# Volume per atom and density in a set of crystals of two elements

The following table gives calculated values for the volume per atom and density of 9 crystals of two elements. All values come from optB86b-vdW calculations performed in VASP.

```
crystal,volume per atom (Å³),density (g/cm³)
Al2O3 (R-3c),8.6,3.92
NbRh (P4/mmm),15.5,10.46
SiSe2 (fluorite),21.5,4.79
HfS2 (CdI2 type),22.0,6.10
GaAs (wurtzite),23.2,5.17
SbAs (R3m),26.1,6.26
Mg3Sb2 (P-3m1),26.2,4.01
SnSe2 (CdI2 type),26.3,5.83
SrMg2 (P6_3/mmc),32.4,2.33
```

In these data the volume per atom shows no consistent dependence on the density. The density follows directly from two quantities: the mean atomic mass and the volume per atom. Their quotient, in u per Å³, becomes a density in g/cm³ when multiplied by 1.6605. Among the crystals in the table, SrMg2 has the largest volume per atom, at 32.4 Å³, while Al2O3 has the smallest, at 8.6 Å³.